### Computed distance to the site's neighbours and change in volume per atom: point defects in crystals that contain tin

Using tblite 0.8.0 with GFN1-xTB, we computed distance to the site's neighbours and change in volume per atom for 9 point defects in crystals that contain tin. The values follow.

| crystal | crystal structure | defect | mean distance to neighbours (Å) | change in volume (%) |
|---|---|---|---|---|
| Si5Ge7Sn2 | Imm2 | B-doped, cell of 28 atoms | 2.2413 | -2.86 |
| GeSn | zinc blende | 25% Al | 2.4602 | -4.84 |
| SiGe2Sn | P3m1 | Al-doped, cell of 32 atoms | 2.4721 | -1.20 |
| Si5GeSn4 | R3m | 20% P | 2.4994 | -0.61 |
| Si4Ge7Sn3 | Cm | 7.14% As | 2.5211 | -0.63 |
| Si3Ge3Sn4 | Imm2 | 25% Al | 2.5259 | -3.32 |
| SiGe5Sn2 | P3m1 | 5% Ga | 2.5576 | -0.43 |
| Ge3Sn | P6_3mc | 16.7% Ga | 2.5884 | 1.51 |
| SiSn | R3m | Ge-doped, cell of 30 atoms | 2.6490 | 0.53 |

Values of distance to the site's neighbours run from 2.2413 Å (B-doped Si5Ge7Sn2) up to 2.6490 Å (Ge-doped SiSn). Crystals whose change in volume per atom is larger tend to have a larger distance to the site's neighbours as well. This does not hold for Al-doped SiGe2Sn and Si3Ge3Sn4 with 25% Al. Although Al-doped SiGe2Sn has the larger change in volume per atom (-1.20 % against -3.32 %), its distance to the site's neighbours of 2.4721 Å is smaller than the 2.5259 Å of Si3Ge3Sn4 with 25% Al.